# Computed volume per atom, minimum optical phonon frequency and maximum zone-centre phonon frequency without LO shift across crystals of space group P3m1

Below are 17 crystals of space group P3m1 with their volume per atom, minimum optical phonon frequency and maximum zone-centre phonon frequency without LO shift, as calculated using UPET with PET-OMat-S. The column for mean atomic mass follows from each formula and is not an output of the calculations.

| crystal | mean atomic mass (u) | volume per atom (Å³) | min. optical phonon at Γ (cm⁻¹) | max. phonon at Γ, no LO shift (cm⁻¹) |
|---|---|---|---|---|
| TaNbP2 | 84 | 19.30 | -70 | 435.85 |
| HfNb5Ge3C3 | 75 | 17.59 | -66 | 650.89 |
| Zr3Nb3C4 | 60 | 14.76 | -48 | 600.82 |
| Zr5TaC4 | 69 | 15.51 | -39 | 586.77 |
| NiPtSi3 | 68 | 14.75 | -30 | 339.75 |
| Mn5HgTe4Se2 | 95 | 30.89 | 18 | 213.21 |
| MgCd7Se8 | 90 | 29.53 | 18 | 281.64 |
| MgHg5S6 | 102 | 26.33 | 19 | 332.56 |
| Ge13Sn3 | 81 | 26.28 | 25 | 262.51 |
| Mg4Te2SeS | 58 | 29.48 | 31 | 350.47 |
| Ga2B3SbN6 | 31 | 9.45 | 35 | 1103.93 |
| HfSnC2 | 80 | 16.21 | 41 | 658.10 |
| Ge4SnC | 70 | 21.81 | 42 | 584.06 |
| VSnBC | 48 | 13.22 | 66 | 799.88 |
| YAl2N3 | 31 | 13.05 | 79 | 753.46 |
| GaAlP2 | 40 | 20.89 | 88 | 424.77 |
| Fe3Ni2Rh | 65 | 12.04 | 130 | 266.15 |

Volume per atom and mean atomic mass tend to rise together here, with some exceptions. Against the tendency, Mg4Te2SeS shows a larger volume per atom than HfSnC2 (29.48 Å³ vs. 16.21 Å³), while its mean atomic mass is lower (58 u vs. 80 u).

MgCd7Se8 and Mg4Te2SeS have nearly the same volume per atom (29.53 Å³ and 29.48 Å³) but clearly different mean atomic masses (90 u and 58 u). For the 3 entries that contain selenium, the mean volume per atom comes to 29.97 Å³. For the rest it is 17.23 Å³. At the top of the volume per atom range sits Mn5HgTe4Se2 with 30.89 Å³. At the bottom is Ga2B3SbN6 with 9.45 Å³. Per the usual convention, the table gives imaginary phonon frequencies as negative numbers. Should any appear for a structure, that structure is unstable in the form listed.